For 12 crystals of space group Cm, the formation energies below were calculated with PBEsol in VASP 6.6.1. The mean atomic mass is not a calculated result. It follows from the formula.

| crystal | formation energy (eV/atom) | mean atomic mass (u) |
|---|---|---|
| SiPb2C | 0.64 | 113.6 |
| Ge5C3 | 0.59 | 49.9 |
| Si7SnC4 | 0.34 | 30.3 |
| Si7Sn9 | 0.14 | 79.1 |
| In4Cu5Sn | 0.07 | 89.6 |
| Na3Li3ZnGa2 | -0.03 | 32.7 |
| Ge2BiSb3Te4Se4 | -0.09 | 110.4 |
| TiMoCN | -0.65 | 42.5 |
| ZrPtTe2S2 | -0.75 | 100.9 |
| Al7BN8 | -1.39 | 19.5 |
| Hf2Ti3VN6 | -1.82 | 53.0 |
| YScTa2O8 | -3.22 | 52.0 |

Here the formation energy does not follow the mean atomic mass in any clear pattern. Of these, SiPb2C has the highest formation energy (0.64 eV/atom) and YScTa2O8 the lowest formation energy (-3.22 eV/atom). Whether all these crystals can be made is not shown by such calculations, and some of them exist only on paper.